# Band gaps across crystals that contain oxygen

For 8 crystals that contain oxygen we have calculated the band gaps with HSE06+D3(BJ), using the unnamed plane-wave code, and the results are collected in the following table. The starting point for these calculations was a set of structures already relaxed with PBE+D3(BJ). We should add that the mean atomic mass does not come from the calculations, since it is fixed by the chemical formula alone.

```
crystal            mean atomic mass (u)  band gap (eV)
TaO2 (P6_3/mmc)                   70.98            0.0
NbO2 (P6_3/mmc)                   41.63            0.0
WO2 (P6_3/mmc)                    71.95            1.6
SnO (Pmn2_1)                      67.35            2.0
ZnO (P6_3/mmc)                    40.69            2.3
ZnO (zinc blende)                 40.69            2.4
ZnO (wurtzite)                    40.69            2.5
ZnO (P4_2/mnm)                    40.69            2.5
```

The crystals TaO2 and WO2 have nearly the same mean atomic mass, 70.98 u and 71.95 u, yet their band gap differs clearly, at 0.0 eV for TaO2 and 1.6 eV for WO2. We can see a general tendency here: where the mean atomic mass is higher, the band gap is mostly smaller. WO2 is one case that doesn't fit. Its mean atomic mass of 71.95 u is higher than the 41.63 u of NbO2. Its band gap of 1.6 eV is larger than the 0.0 eV of NbO2. The 4 crystals that contain zinc have a mean band gap of 2.4 eV, while the remaining ones average 0.9 eV.